This section reports calculated band gap and electron affinity for 8 films that contain tellurium. All values were obtained with WC as implemented in PySCF 2.15.1. The crystal structures used in these calculations had previously been relaxed with PBE.

| crystal | crystal structure | film | band gap (eV) | electron affinity (eV) |
|---|---|---|---|---|
| Hg2TeSe(11-20) | P3m1 | 9.1 Å | 0.84 | 4.40 |
| PbTe(110) | rock salt | 11.6 Å | 0.28 | 4.34 |
| Pb3TeSe2(010) | C2/m | 20.2 Å | 0.33 | 4.33 |
| Ge4SnTe4S(010) | Cm | 6.3 Å | 0.65 | 4.27 |
| Ge2TeS(010) | Cm | 8.1 Å | 0.94 | 3.95 |
| GeSnTeS(010) | Cm | 8.4 Å | 0.82 | 3.90 |
| Zn3TeSe2(110) | – | 12 Å, Te at the surface | 1.29 | 3.77 |
| Cd2TeSe(11-20) | P3m1 | 6.8 Å | 1.68 | 3.76 |

In general, the band gap is smaller where the electron affinity is larger, with some exceptions. Not every pair follows the trend, however. Hg2TeSe(11-20) has a larger electron affinity than Pb3TeSe2(010), with 4.40 eV compared with 4.33 eV, but its band gap of 0.84 eV is larger than the 0.33 eV of Pb3TeSe2(010). At the two ends of the range in band gap are PbTe(110), with 0.28 eV, and Cd2TeSe(11-20), with 1.68 eV.